Each row holds one of 7 crystals with the zinc-blende structure, together with its elastic constant C12, effective hole mass and lattice parameter a. The values come from PBEsol calculations run in VASP.

```
crystal,C12 (GPa),hole mass (mₑ),a (Å)
GeC,114.5,0.339,4.564
CdTe,35.6,0.137,6.493
BSb,63.0,0.203,5.234
BP,80.8,0.277,4.521
BN,184.2,0.517,3.608
CdS,55.0,0.270,5.833
BAs,72.9,0.230,4.778
```

Of all entries, BN has the largest effective hole mass (0.517 mₑ) and CdTe the smallest (0.137 mₑ). Sorting by elastic constant C12 brings out a trend: the effective hole mass is mostly larger where the elastic constant C12 is higher, even if not in every case. One exception is BSb: its elastic constant C12 is higher than that of CdS (63.0 GPa against 55.0 GPa), yet its effective hole mass is smaller, at 0.203 mₑ against 0.270 mₑ. In the series BN 0.517 mₑ, BP 0.277 mₑ, BAs 0.230 mₑ, BSb 0.203 mₑ, only one element changes, moving down its group, and the effective hole mass falls step by step.